Band gap, effective electron mass and effective hole mass computed for crystals of space group P1

For 6 crystals of space group P1, the band gap, effective electron mass and effective hole mass given below were obtained from PBEsol calculations performed with GPAW 26.7.0. Structural relaxation had been carried out beforehand using r2SCAN. Only the mean atomic mass is taken directly from the formula rather than from the calculations.

```
crystal         band gap (eV)  electron mass (mₑ)  hole mass (mₑ)  mean atomic mass (u)
Al2GaInSb4               0.34                0.04           0.080                    91
Al2Ga4As5P               1.07                0.14           0.185                    62
Al2Ga4As3P3              1.27                0.18           0.241                    54
Mg3ZnSi2Sn2O12           2.22                0.35           2.688                    31
ScInSiGeO7               3.23                0.43           2.197                    34
Hf2Sn2Te3Se4S            0.46                0.60           0.719                   110
```

Of all entries, Mg3ZnSi2Sn2O12 shows the largest effective hole mass, 2.688 mₑ, and Al2GaInSb4 the smallest, 0.080 mₑ. Crystals with a larger effective hole mass tend to have a larger band gap as well. Not all crystals follow this pattern. The effective hole mass is larger for Mg3ZnSi2Sn2O12 (2.688 mₑ) than for ScInSiGeO7 (2.197 mₑ), whereas the band gap of Mg3ZnSi2Sn2O12 (2.22 eV) is smaller than that of ScInSiGeO7 (3.23 eV). For the 3 crystals that contain gallium, the mean effective hole mass amounts to 0.169 mₑ. The remaining crystals average 1.868 mₑ. The band gaps reported here were calculated with PBEsol, which usually yields values smaller than those measured.